Listed below are 8 films with (001) faces that contain cadmium together with their band gap, mean nearest-neighbour distance and surface energy. All values were calculated with r2SCAN using VASP.

| crystal | crystal structure | film | band gap (eV) | mean nearest-neighbour distance (Å) | surface energy (J/m²) |
|---|---|---|---|---|---|
| Cd(001) | I4/mmm | 7.2 Å | 0.0 | 2.97 | 0.9 |
| Cd3Se2S(001) | Immm | 17.7 Å | 0.0 | 2.73 | 0.6 |
| Cd4HgO5(001) | I4/m | 9.4 Å | 0.0 | 2.33 | 0.7 |
| CdO(001) | rock salt | 14.1 Å | 0.2 | 2.36 | 0.8 |
| CdSb(001) | Pbca | 8.5 Å | 1.0 | 2.81 | 0.3 |
| Cd2P3I(001) | C2/c | 3.7 Å | 1.5 | 2.43 | 0.4 |
| Na4ZnCdS4(001) | I222 | 5.4 Å | 2.8 | 2.58 | 0.3 |
| CdCl2(001) | Pnnm | 5.8 Å | 3.1 | 2.46 | 0.4 |

In general, the band gap is smaller where the surface energy is higher. An exception is found for CdO(001) and Cd3Se2S(001): the surface energy of CdO(001) is higher (0.8 J/m² against 0.6 J/m²), yet its band gap is larger (0.2 eV against 0.0 eV). A further exception is seen for CdCl2(001) and CdSb(001), where CdCl2(001) has the higher surface energy (0.4 J/m² vs. 0.3 J/m²) while its band gap, 3.1 eV, is larger than that of CdSb(001), 1.0 eV.